Crystals that contain indium compared by Young's modulus and elastic constant C12

For 20 crystals that contain indium, the Young's modulus and elastic constant C12 were computed at the PET-MAD-S 1.6+D3(BJ) level with UPET. The table gives the results. The mean atomic mass column is computed from the chemical formula alone.

\begin{tabular}{lrrr}
\hline
crystal & Young's modulus (GPa) & C12 (GPa) & mean atomic mass (u) \\
\hline
ScAl2InN4 (R-3m) & 387 & 134.99 & 33.72 \\
Sc2Al2InN5 (R-3m) & 385 & 132.20 & 32.87 \\
Lu2ScInN4 (I-4m2) & 333 & 81.08 & 70.72 \\
Y2ScInN4 (I-4m2) & 288 & 88.75 & 49.20 \\
YAlInN3 (P3m1) & 269 & 153.74 & 45.45 \\
InBPN (P3m1) & 148 & 74.47 & 42.65 \\
InN (wurtzite) & 144 & 115.69 & 64.41 \\
AlInS3 (R32) & 107 & 76.53 & 47.60 \\
Al2GaIn2P5 (R3m) & 101 & 48.28 & 50.82 \\
InAs (wurtzite) & 68 & 44.34 & 94.87 \\
AlIn6As7 (R3m) & 68 & 43.06 & 88.60 \\
In3SbAsP (P3m1) & 63 & 38.96 & 95.35 \\
In5SbAs4 (I-4m2) & 61 & 27.55 & 99.55 \\
In7Sb4P3 (R3m) & 60 & 35.17 & 98.84 \\
Al2InBi3 (I-4m2) & 57 & 19.15 & 132.62 \\
GaIn3Se3S (P3m1) & 43 & 25.82 & 85.39 \\
GaIn3Se4 (P3m1) & 41 & 22.83 & 91.26 \\
GaInTeSe (P3m1) & 41 & 20.76 & 97.78 \\
GaInTeSe (P-6m2) & 40 & 21.45 & 97.78 \\
InSbSe3 (R3m) & 38 & 43.51 & 94.70 \\
\hline
\end{tabular}

The table shows a tendency for the elastic constant C12 to rise along with the Young's modulus. Al2InBi3 and InSbSe3 go against this tendency. Al2InBi3 has the higher Young's modulus (57 GPa against 38 GPa), yet its elastic constant C12, 19.15 GPa, is lower than that of InSbSe3, 43.51 GPa.